Set: 13 films that contain silicon. Quantities: surface energy, mean nearest-neighbour distance and work function. Source: PBEsol calculations in GPAW 26.7.0.

| crystal | crystal structure | film | surface energy (J/m²) | mean nearest-neighbour distance (Å) | work function (eV) |
|---|---|---|---|---|---|
| Si2C(11-20) | P3m1 | 4.8 Å | 1.652 | 1.9298 | 5.2 |
| Si3Ge2C(100) | I-4m2 | 9.1 Å | 0.954 | 2.1456 | 4.7 |
| Pd2SiGe(100) | Pmn2_1 | 3.5 Å | 1.357 | 2.3298 | 4.7 |
| MoSiC2(10-10) | P6_3mc | 10.7 Å | 1.777 | 1.8951 | 4.6 |
| TaSiAs(100) | P4/nmm | 7.0 Å | 2.149 | 2.5614 | 4.6 |
| W2MoSi4Ge2(100) | Fmm2 | 9.2 Å | 2.296 | 2.5380 | 4.4 |
| ZrTiSi4(010) | Amm2 | 3.6 Å | 2.232 | 2.4410 | 4.4 |
| VWSi4(010) | Cmmm | 15.6 Å | 2.594 | 2.5325 | 4.4 |
| NbWSi3Ge(010) | Amm2 | 9.2 Å | 2.256 | 2.5880 | 4.3 |
| Ta2NbSi6(001) | C222 | 13.1 Å | 2.638 | 2.5757 | 4.2 |
| CoCuSi2(010) | Pmc2_1 | 5.7 Å | 1.860 | 2.3096 | 4.1 |
| CeCu2Si2(100) | I4/mmm | 4.0 Å | 1.793 | 2.4674 | 3.9 |
| ZrTiSi2(010) | Pmc2_1 | 15.4 Å | 2.537 | 2.5148 | 3.8 |

A higher surface energy usually goes with a larger mean nearest-neighbour distance in this table. VWSi4(010) goes against this. Its surface energy is higher than that of NbWSi3Ge(010) (2.594 J/m² against 2.256 J/m²). Yet its mean nearest-neighbour distance is smaller (2.5325 Å against 2.5880 Å). The surface energy spans from 0.954 J/m² for Si3Ge2C(100) to 2.638 J/m² for Ta2NbSi6(001).